Calculations with r2SCAN in GPAW supplied the minimum direct gaps shown for the 15 crystals that contain aluminium in this table. Structural relaxation was done separately, with LDA, prior to the calculations reported here. The mean atomic mass in the table is not a calculated result but follows directly from the chemical formula.

```
crystal            minimum direct gap (eV)  mean atomic mass (u)
Al2BiAs (R3m)                         0.25                 84.47
AlGaIn4N6 (P3m1)                      0.70                 53.34
Al2GaInSe6 (R3)                       1.09                 71.23
Al2SbAs (P-4m2)                       1.19                 62.66
ScAlGa2S6 (R3)                        1.56                 40.37
Sc2AlN3 (C2/m)                        1.72                 26.49
Al4GaAs5 (Imm2)                       1.83                 55.23
YScAlN3 (P3m1)                        1.88                 33.81
NbAlO4 (Cmmm)                         1.93                 30.65
Al4GaP5 (Imm2)                        1.93                 33.25
ScAl2InN4 (P3m1)                      2.06                 33.72
Al2CoO4 (spinel)                      2.16                 25.27
Al3As2P (P3m1)                        2.56                 43.63
ZnAl2Se2S2 (Cmm2)                     2.75                 48.77
ScAlN2 (R-3m)                         3.06                 24.99
```

On the whole, the minimum direct gap runs against the mean atomic mass. Where the mean atomic mass is higher, the minimum direct gap is usually smaller. Among the crystals that break the pattern are ZnAl2Se2S2 and Sc2AlN3, where a higher mean atomic mass for ZnAl2Se2S2 (48.77 u against 26.49 u) goes with a larger minimum direct gap (2.75 eV against 1.72 eV).

A similar exception holds for Al3As2P compared with NbAlO4: with 43.63 u against 30.65 u, Al3As2P has the higher mean atomic mass, but its minimum direct gap is larger, at 2.56 eV as opposed to 1.93 eV for NbAlO4. The minimum direct gap ranges from 0.25 eV for Al2BiAs to 3.06 eV for ScAlN2.